## Mean nearest-neighbour distance, surface energy and density of states near the Fermi level for films with (010) faces

The table lists mean nearest-neighbour distance, surface energy and density of states near the Fermi level for 15 films with (010) faces, calculated with PBE in VASP.

\begin{tabular}{lrrrrr}
\hline
crystal & crystal structure & film & mean nearest-neighbour distance (Å) & surface energy (J/m²) & DOS within 0.2 eV of the Fermi level (states/eV per atom) \\
\hline
Zr2CN(010) & C2/m & 8.2 Å & 2.216 & 2.90 & 0.31 \\
NiCu2Pt(010) & C2/m & 8.0 Å & 2.506 & 1.90 & 1.05 \\
HfTiSi2(010) & P2\_1/m & 9.3 Å & 2.509 & 1.84 & 0.49 \\
AlNiCu(010) & Imm2 & 6.6 Å & 2.461 & 1.82 & 0.54 \\
MnNiP(010) & Pnma & 5.2 Å & 2.267 & 1.67 & 0.69 \\
ZrHfTiN3(010) & Imm2 & 9.0 Å & 2.145 & 1.39 & 0.47 \\
CoAuSi2(010) & Pmc2\_1 & 6.0 Å & 2.330 & 1.33 & 0.73 \\
ZnPd2(010) & Pnma & 6.3 Å & 2.572 & 1.32 & 0.37 \\
Si2C(010) & C2/m & 9.7 Å & 1.769 & 1.29 & 0.23 \\
TiNbSi2(010) & Immm & 9.1 Å & 2.589 & 1.27 & 0.62 \\
NiPdSiGe(010) & Pmn2\_1 & 11.4 Å & 2.384 & 1.27 & 0.54 \\
Ta3WO8(010) & Cmmm & 3.5 Å & 1.977 & 1.18 & 0.42 \\
LaTiSi2(010) & Pmc2\_1 & 18.9 Å & 2.615 & 0.98 & 0.84 \\
VRuO4(010) & Cmmm & 10.0 Å & 1.881 & 0.78 & 0.75 \\
Ga3Sn(010) & Cm & 5.2 Å & 2.607 & 0.37 & 0.61 \\
\hline
\end{tabular}

No clear link between surface energy and density of states near the Fermi level appears here. For CoAuSi2(010) and ZnPd2(010), surface energy is nearly equal (1.33 J/m² against 1.32 J/m²), while density of states near the Fermi level differs clearly (0.73 states/eV per atom against 0.37 states/eV per atom).